# Films with (10-11) faces that contain oxygen: minimum direct gap, mean nearest-neighbour distance, electron affinity and ionisation energy

This table contains 8 films with (10-11) faces that contain oxygen. Their minimum direct gap, mean nearest-neighbour distance, electron affinity and ionisation energy were computed with PBE in the unnamed plane-wave code.

| crystal | crystal structure | film | minimum direct gap (eV) | mean nearest-neighbour distance (Å) | electron affinity (eV) | ionisation energy (eV) |
|---|---|---|---|---|---|---|
| Li2Nb2SeO5(10-11) | – | 9 Å, Se at the surface | 2.17 | 1.966 | 4.5 | 6.641 |
| Na2Nb2SeO5(10-11) | – | 9 Å, Se at the surface | 2.53 | 2.043 | 3.8 | 6.216 |
| Li2Nb2SO5(10-11) | – | 9 Å, S at the surface | 2.56 | 1.951 | 4.5 | 6.976 |
| TiO2(10-11) | P3_121 | 3.9 Å | 2.64 | 1.878 | 4.8 | 7.421 |
| Na2Nb2SO5(10-11) | – | 9 Å, S at the surface | 2.89 | 2.026 | 3.6 | 6.372 |
| Al2O3(10-11) | R-3c | 7.9 Å | 3.75 | 1.782 | 3.6 | 7.322 |
| LiNbO3(10-11) | R-3 | 8.7 Å | 3.76 | 1.889 | 3.6 | 7.316 |
| NaNbO3(10-11) | R-3 | 17.9 Å | 3.98 | 1.980 | 2.6 | 6.506 |

The minimum direct gap ranges from 2.17 eV for Li2Nb2SeO5(10-11) to 3.98 eV for NaNbO3(10-11). In most cases, the electron affinity is smaller where the minimum direct gap is larger. One departure is seen for TiO2(10-11), whose minimum direct gap of 2.64 eV is larger than the 2.53 eV of Na2Nb2SeO5(10-11), while its electron affinity of 4.8 eV is larger than the 3.8 eV of Na2Nb2SeO5(10-11).